The table lists the density and volume per atom of 7 crystals that contain silicon, calculated with r2SCAN in VASP. One column is not a calculated result: the mean atomic mass, which is fixed by the formula.

```
crystal	mean atomic mass (u)	density (g/cm³)	volume per atom (Å³)
NaSr2SiCl (P4mm)	52.4	2.002	43.43
Mg3SiTe (Pm-3m)	45.7	3.004	25.28
Na4MgZnSi2O8 (P1)	22.9	3.038	12.50
La2Y2Si3 (P-6m2)	77.1	4.043	31.68
CdCuSiGeO6 (R3)	37.3	6.107	10.13
MoSiGe (I4mm)	65.6	7.648	14.23
Ni3Cu3Si2 (Pmm2)	52.9	8.001	10.97
```

In most cases, a crystal with a larger volume per atom has a lower density. The tendency does not hold for La2Y2Si3 and Mg3SiTe: La2Y2Si3 has the larger volume per atom, 31.68 Å³ against 25.28 Å³, but a higher density, 4.043 g/cm³ against 3.004 g/cm³. For La2Y2Si3, the volume per atom is larger than for Mg3SiTe, yet the density is higher. This comes from the heavier atoms of La2Y2Si3, which average 77.1 u against 45.7 u. With density equal to mean atomic mass over volume per atom, the mass wins. NaSr2SiCl has the largest volume per atom in the table, 43.43 Å³, and CdCuSiGeO6 the smallest, 10.13 Å³. These results say nothing about whether every crystal listed can actually be made. Some are known only on paper.